Here are the density and lattice parameter a for 6 crystals with the fcc structure. All values were calculated with r2SCAN+D4, using VASP.

```
crystal  density (g/cm³)  a (Å)
Ag                10.507  4.085
Sb                 7.585  4.742
Al                 2.858  3.973
Mg                 1.792  4.482
Ca                 1.555  5.553
K                  0.857  6.708
```

Of all the crystals here, K has the largest lattice parameter a (6.708 Å), while Al has the smallest (3.973 Å). As a rule, a larger lattice parameter a goes with a lower density in this table, with some exceptions. This does not hold for Ag and Al. Although Ag has a larger lattice parameter a, 4.085 Å against 3.973 Å, its density of 10.507 g/cm³ is higher than the 2.858 g/cm³ of Al.